## Crystals that contain tellurium, with calculated formation energy and volume per atom

The formation energy and volume per atom listed here for 11 crystals that contain tellurium are calculated values. We obtained them with r2SCAN in VASP. Keep in mind that the mean atomic mass is fixed by the formula alone and is not a calculated result.

| crystal | formation energy (eV/atom) | mean atomic mass (u) | volume per atom (Å³) |
|---|---|---|---|
| Ag2Sb2Te3Se (I4/mmm) | −0.063 | 115.13 | 27.0 |
| CuAsTe (Pnma) | −0.076 | 88.69 | 24.7 |
| Ge2PbTe3 (Immm) | −0.135 | 122.54 | 29.4 |
| In2TeSe (P4/mmm) | −0.159 | 109.05 | 26.2 |
| NiTe (NiAs type) | −0.169 | 93.15 | 18.2 |
| GeSn2Te2Se (P3m1) | −0.220 | 107.37 | 29.6 |
| InAgTeS (I2_12_12_1) | −0.448 | 95.59 | 28.9 |
| Sc2Zr4GaTe2 (Amm2) | −0.758 | 86.64 | 21.8 |
| Mg3PtTe2Se2 (Pmmm) | −0.764 | 85.14 | 22.7 |
| MoTeO6 (P4mm) | −1.487 | 39.94 | 13.5 |
| LaYTe2O2 (Aea2) | −2.558 | 85.84 | 22.3 |

Across the table, a higher mean atomic mass tends to go with a larger volume per atom. NiTe and Mg3PtTe2Se2 are an example where the tendency fails: the mean atomic mass of NiTe is higher (93.15 u against 85.14 u), and still its volume per atom, 18.2 Å³, is smaller than the 22.7 Å³ found for Mg3PtTe2Se2. The largest volume per atom here is that of GeSn2Te2Se, 29.6 Å³, and the smallest is that of MoTeO6, 13.5 Å³.